Table of maximum atomic spin moment and gap between filled and empty levels for point defects in crystals that contain oxygen

Calculated values of maximum atomic spin moment and gap between filled and empty levels for 8 point defects in crystals that contain oxygen follow. All runs used mBJ in VASP 6.6.1. Before these calculations, each structure was relaxed with PBE.

```
crystal    crystal structure                                                                defect  max. spin moment of an atom (μB)  gap between filled and empty levels (eV)
SiO2                  rutile                                                                 25% N                              0.64                                     3.238
Ba2ZrTiO6              Fm-3m                                                               8.33% N                              0.56                                     1.743
LiO                 P6_3/mmc                                     Li interstitial, cell of 33 atoms                              0.48                                     3.513
ScTa2AlO8               Imm2                                             P-doped, cell of 36 atoms                              0.39                                     2.356
LiTaO3                   R-3                                     Li interstitial, cell of 41 atoms                              0.30                                     0.303
Al3GaO6                   R3                                            Pb-doped, cell of 40 atoms                              0.26                                     0.780
WTeO6                    R-3    Ta-doped, +1% biaxial strain in the (0001) plane, cell of 32 atoms                              0.09                                     0.000
LaZnPO                P4/nmm  P vacancy, −2.4% biaxial strain in the (001) plane, cell of 31 atoms                              0.06                                     0.000
```

- The maximum atomic spin moment is largest for SiO2 with 25% N (0.64 μB) and smallest for the P vacancy in LaZnPO (0.06 μB).
- The maximum atomic spin moment tends to be larger where the gap between filled and empty levels is larger.
- The Li interstitial in LiO runs against this: its gap between filled and empty levels is larger than that of SiO2 with 25% N (3.513 eV against 3.238 eV), but its maximum atomic spin moment is smaller (0.48 μB against 0.64 μB).